This table holds calculated maximum atomic spin moment, work function and density of states near the Fermi level of 8 films with (100) faces that contain cobalt. Method: PBEsol, program: VASP.

| crystal | crystal structure | film | max. spin moment of an atom (μB) | work function (eV) | DOS within 0.2 eV of the Fermi level (states/eV per atom) |
|---|---|---|---|---|---|
| CoNiCu(100) | I4mm | 3.7 Å | 1.85 | 4.5 | 1.287 |
| Fe3Co4Ni6Pt2(100) | – | 11 Å, Pt at the surface | 2.72 | 5.4 | 1.178 |
| Co4NiPd2(100) | – | 10 Å, Ni at the surface | 1.81 | 4.6 | 1.174 |
| FeCo(100) | Cmmm | 9.7 Å | 2.92 | 4.2 | 1.110 |
| AlCoPt(100) | I4mm | 6.9 Å | 1.84 | 4.8 | 0.846 |
| Co3PdRu3Si3Ge2(100) | – | 14 Å, Pd at the surface | 1.14 | 4.5 | 0.789 |
| CoCu2(100) | I4/mmm | 4.9 Å | 1.76 | 4.5 | 0.772 |
| Th2Co3NiAs4(100) | – | 8 Å, Ni at the surface | 0.32 | 4.1 | 0.679 |

Where the maximum atomic spin moment is larger, the density of states near the Fermi level is usually higher too. The trend fails for FeCo(100) against CoNiCu(100). Maximum atomic spin moment: 2.92 μB and 1.85 μB. Density of states near the Fermi level: 1.110 states/eV per atom and 1.287 states/eV per atom. So FeCo(100) has the larger maximum atomic spin moment, yet its density of states near the Fermi level is lower.